### Formation energy and effective hole mass of crystals of space group R3 that contain oxygen

The table lists formation energy and effective hole mass for 16 crystals of space group R3 that contain oxygen, calculated with PBE in VASP 6.6.1.

| crystal | formation energy (eV/atom) | hole mass (mₑ) |
|---|---|---|
| Ti2AgSbO6 | −2.1442 | 1.542 |
| AlBiO3 | −1.9150 | 1.593 |
| Fe2SnPbO6 | −1.2676 | 1.741 |
| GaFe3O6 | −1.3754 | 1.799 |
| AlGaBi2O6 | −1.7804 | 1.826 |
| YGaIn2O6 | −2.0824 | 1.899 |
| GaInSn2O6 | −1.4408 | 1.950 |
| Li2ZrWO6 | −2.5814 | 2.241 |
| MgCdSn2O6 | −1.7508 | 2.342 |
| ScGa2BiO6 | −2.0279 | 2.362 |
| ScAlInBiO6 | −2.1784 | 2.540 |
| Sc2SnPbO6 | −2.4207 | 2.915 |
| SrHfFe2O6 | −2.2577 | 3.082 |
| Na3LiNb4O12 | −2.5613 | 3.229 |
| LaScAlBiO6 | −2.6656 | 3.237 |
| Sc2AlGa3In2O12 | −2.2875 | 5.115 |

On the whole, effective hole mass decreases as formation energy increases. Entries with a higher formation energy mostly show a smaller effective hole mass. The tendency does not hold for GaInSn2O6 compared with Ti2AgSbO6. Although the formation energy of GaInSn2O6 is higher (−1.4408 eV/atom against −2.1442 eV/atom), its effective hole mass, 1.950 mₑ, is larger than the 1.542 mₑ of Ti2AgSbO6. The largest value of formation energy is found for Fe2SnPbO6, the smallest for LaScAlBiO6. The two values are −1.2676 eV/atom and −2.6656 eV/atom.